The table below lists the mean nearest-neighbour distance, band gap and surface energy of 7 films that contain indium, as I calculated them with PBEsol in VASP.

<table>
<tr><th>crystal</th><th>crystal structure</th><th>film</th><th>mean nearest-neighbour distance (Å)</th><th>band gap (eV)</th><th>surface energy (J/m²)</th></tr>
<tr><td>Al2In3As3P2(010)</td><td>Cm</td><td>6.2 Å</td><td>2.44</td><td>0.47</td><td>0.737</td></tr>
<tr><td>ScInN2(010)</td><td>C2/m</td><td>8.1 Å</td><td>2.17</td><td>0.00</td><td>2.276</td></tr>
<tr><td>Al2InP3(010)</td><td>Imm2</td><td>17.8 Å</td><td>2.38</td><td>0.93</td><td>0.985</td></tr>
<tr><td>AlGaInSb3(010)</td><td>Cm</td><td>6.6 Å</td><td>2.68</td><td>0.00</td><td>0.519</td></tr>
<tr><td>InBi(100)</td><td>P4/nmm</td><td>12.2 Å</td><td>3.13</td><td>0.00</td><td>0.498</td></tr>
<tr><td>GaInP2(110)</td><td>I-42d</td><td>6.0 Å</td><td>2.38</td><td>0.53</td><td>0.811</td></tr>
<tr><td>InNi2Sb(010)</td><td>Pmn2_1</td><td>6.1 Å</td><td>2.46</td><td>0.00</td><td>1.098</td></tr>
</table>

The surface energy ranges from 0.498 J/m² for InBi(100) to 2.276 J/m² for ScInN2(010). I find that a larger mean nearest-neighbour distance usually goes with a lower surface energy here. One deviation concerns InNi2Sb(010) and GaInP2(110): with 2.46 Å against 2.38 Å, InNi2Sb(010) has the larger mean nearest-neighbour distance, yet its surface energy, 1.098 J/m², is higher than the 0.811 J/m² of GaInP2(110).